# Crystals with the cubic perovskite structure with their calculated band gaps

This table gives calculated band gaps for 14 crystals with the cubic perovskite structure. The method is LDA, and the calculations were done in PySCF 2.15.1. Relaxation of the structures was done earlier, using PBEsol. No calculation lies behind the mean atomic mass. It follows directly from the formula.

```
crystal  band gap (eV)  mean atomic mass (u)
SrHfO3             3.8                    63
CsPbBr3            1.5                   116
LaAlO3             3.2                    43
TlPbI3             1.0                   158
CsSnBr3            0.4                    98
BaTiO3             1.7                    47
CsGeI3             0.3                   117
CsPbCl3            1.6                    89
GeSiO3             2.4                    30
BaZrO3             3.0                    55
TiGeO3             1.9                    34
GeSnO3             1.6                    48
CsPbI3             0.9                   144
HfPbO3             2.2                    87
```

The band gap ranges from 0.3 eV for CsGeI3 to 3.8 eV for SrHfO3. The band gap mostly runs against the mean atomic mass. A higher mean atomic mass usually comes with a smaller band gap. SrHfO3 and TiGeO3 go against this. Although SrHfO3 has the higher mean atomic mass of the two (63 u and 34 u), its band gap of 3.8 eV is larger than the 1.9 eV of TiGeO3. The mean band gap is 2.5 eV for the 8 crystals that contain oxygen and 1.0 eV for all others.